Tabulated maximum zone-centre phonon frequency without LO shift and Debye temperature of crystals of space group Cm that contain antimony

This memo reports the maximum zone-centre phonon frequency without LO shift and Debye temperature of 7 crystals of space group Cm that contain antimony. All values were calculated with PET-OMAD-S+D3(BJ) using UPET.

\begin{tabular}{lrr}
\hline
crystal & max. phonon at Γ, no LO shift (cm⁻¹) & elastic Debye temperature (K) \\
\hline
Al6SbAsP4 & 448.4 & 420 \\
Al5GaSb2P4 & 440.6 & 366 \\
Al4SbAsP2 & 427.8 & 370 \\
Ga6SbAsP4 & 384.0 & 354 \\
AlGaInSb3 & 318.7 & 226 \\
Al2GaIn3Sb6 & 315.0 & 221 \\
Ga5SbAs4 & 266.5 & 297 \\
\hline
\end{tabular}

Of the crystals in the table, Al6SbAsP4 has the highest Debye temperature, at 420 K, and Al2GaIn3Sb6 has the lowest, at 221 K. As a rule, though not without exceptions, the crystals with the higher Debye temperature are also those with the higher maximum zone-centre phonon frequency without LO shift. One exception is Al4SbAsP2, compared with Al5GaSb2P4. Although the Debye temperature of Al4SbAsP2 is higher (370 K against 366 K), its maximum zone-centre phonon frequency without LO shift (427.8 cm⁻¹) is lower than that of Al5GaSb2P4 (440.6 cm⁻¹). The 4 crystals that contain phosphorus have a mean Debye temperature of 378 K, compared with 248 K for the remaining crystals.